Point defects in crystals that contain antimony, calculated maximum gap near the Fermi level and outward shift of the neighbours

This entry records maximum gap near the Fermi level and outward shift of the neighbours for 12 point defects in crystals that contain antimony. None of the values are measured: each comes from a PBE calculation in VASP 6.6.1.

| crystal | crystal structure | defect | max. gap near the Fermi level (eV) | mean outward shift of neighbours (Å) |
|---|---|---|---|---|
| GeSb2Te2Se2 | – | Te-on-Se antisite (3-fold site), sheet, cell of 28 atoms | 0.3 | 0.074 |
| SrMg2Sb2 | P-3m1 | Sr vacancy, cell of 29 atoms | 1.0 | −0.006 |
| Sb4Te5Se | Cm | Sb vacancy (site 2 of 4), cell of 29 atoms | 0.5 | 0.086 |
| AlGa3InSb5 | Imm2 | Sb vacancy (site 3 of 5), cell of 29 atoms | 0.2 | −0.041 |
| LiSn2SbO6 | R3 | Sn vacancy (site 1 of 2), cell of 29 atoms | 0.2 | 0.221 |
| Bi3SbTe3S3 | – | S vacancy (next to 5 Bi and 1 Sb), sheet, cell of 19 atoms | 0.5 | −0.104 |
| Al2In3Sb4As | Cm | Sb-on-In antisite (site 3 of 3), cell of 30 atoms | 0.3 | 0.116 |
| AlGaSbP | Pmm2 | Sb vacancy, cell of 31 atoms | 0.3 | −0.447 |
| GaSb3Te4Se2 | – | Te vacancy (site 2 of 4), sheet, cell of 19 atoms | 0.4 | −0.059 |
| Sb2Se3 | – | Sb vacancy (6-fold site), sheet, cell of 29 atoms | 0.9 | 0.042 |
| ScSb3Te4Se2 | – | Se-on-Sb antisite (site 1 of 3), sheet, cell of 20 atoms | 0.5 | 0.153 |
| Al4SbAsP2 | P-42m | Al vacancy, cell of 31 atoms | 0.4 | −0.232 |

The largest outward shift of the neighbours in the table belongs to the Sn vacancy in LiSn2SbO6 (0.221 Å), and the smallest to the Sb vacancy in AlGaSbP (−0.447 Å). In this table there is no clear relation between maximum gap near the Fermi level and outward shift of the neighbours. Splitting the table, the 3 crystals that contain gallium average −0.182 Å in outward shift of the neighbours, and the rest average 0.039 Å.